The following table summarises minimum optical phonon frequency, mean nearest-neighbour distance and formation energy for 19 crystals that contain cadmium. The values were computed in VASP at the PBEsol level.

| crystal | structure | min. optical phonon at Γ (cm⁻¹) | mean nearest-neighbour distance (Å) | formation energy (eV/atom) |
|---|---|---|---|---|
| Ti3CdC | Pm-3m | 162 | 2.27 | −0.5095 |
| LiCd | Fd-3m | 120 | 2.86 | −0.2668 |
| Mg4CdO5 | I-4m2 | 73 | 2.00 | −2.3358 |
| Mg2Cd3Ag3 | P-6m2 | 70 | 2.93 | −0.1517 |
| SrGa2Cd2 | I4/mmm | 66 | 2.77 | −0.3737 |
| CdPbTeSe | R3m | 61 | 2.95 | −0.3943 |
| CdSnP2 | P-4m2 | 56 | 2.53 | −0.0635 |
| Cd4Ni | I4/mmm | 51 | 2.61 | 0.1528 |
| CaMg2CdS4 | Cm | 50 | 2.48 | −1.3114 |
| Mg4CdPdAs4 | Pm | 41 | 2.62 | −0.4192 |
| Cd3TeS2 | I-4m2 | 38 | 2.59 | −0.5088 |
| Cd4TeSe3 | P-43m | 36 | 2.67 | −0.5035 |
| Mg3Zn2CdTe6 | P31m | 34 | 2.70 | −0.5928 |
| ZnCdHgS3 | Imm2 | 30 | 2.43 | −0.5184 |
| MgCd2HgSe4 | Cm | 25 | 2.61 | −0.6268 |
| CdHg2SeS2 | Cmc2_1 | 25 | 2.55 | −0.3104 |
| BeCd2HgTe4 | Pmm2 | 24 | 2.63 | −0.2768 |
| MgCd4Te2Se3 | R3m | 22 | 2.67 | −0.5869 |
| Cd3HgTeSe3 | P3m1 | 21 | 2.67 | −0.4291 |

Within this set, the minimum optical phonon frequency cannot be inferred from the formation energy, as no clear relation between them is seen. Although the formation energy is almost equal for Ti3CdC and Cd4TeSe3 (−0.5095 eV/atom against −0.5035 eV/atom), the minimum optical phonon frequency differs clearly, at 162 cm⁻¹ and 36 cm⁻¹.